**Calculated Young's modulus and longitudinal speed of sound of crystals of space group C2/m**

The table lists Young's modulus and longitudinal speed of sound for 12 crystals of space group C2/m. All values were calculated with MACE-MPA-0 in MACE 0.3.16.

| crystal | Young's modulus (GPa) | longitudinal speed of sound (km/s) |
|---|---|---|
| YAl5N6 | 344 | 9.56 |
| Sc5GaN6 | 330 | 8.95 |
| Zr2Si3GeN8 | 291 | 8.65 |
| Sc4GeO8 | 138 | 6.87 |
| LaY5Nb2O14 | 178 | 6.44 |
| TiZnO3 | 109 | 6.09 |
| Hf5NbN6 | 311 | 5.84 |
| CaCd2C3N6 | 65 | 5.47 |
| Al3CoNiPt | 140 | 5.43 |
| Ba4TaGaO8 | 126 | 4.91 |
| Ba2Cu2O3 | 42 | 3.71 |
| GeSnBi4Te8 | 23 | 2.55 |

Where the longitudinal speed of sound is higher, the Young's modulus is mostly higher too. An exception: Sc4GeO8 has a higher longitudinal speed of sound than Hf5NbN6 (6.87 km/s against 5.84 km/s), yet its Young's modulus of 138 GPa is lower than the 311 GPa of Hf5NbN6. Mean Young's modulus: 268 GPa for the 5 crystals that contain nitrogen, 108 GPa for the rest. Of all crystals listed, YAl5N6 has the highest Young's modulus (344 GPa) and GeSnBi4Te8 the lowest (23 GPa). The calculations say nothing about whether each crystal can be made. Some of them exist only on paper.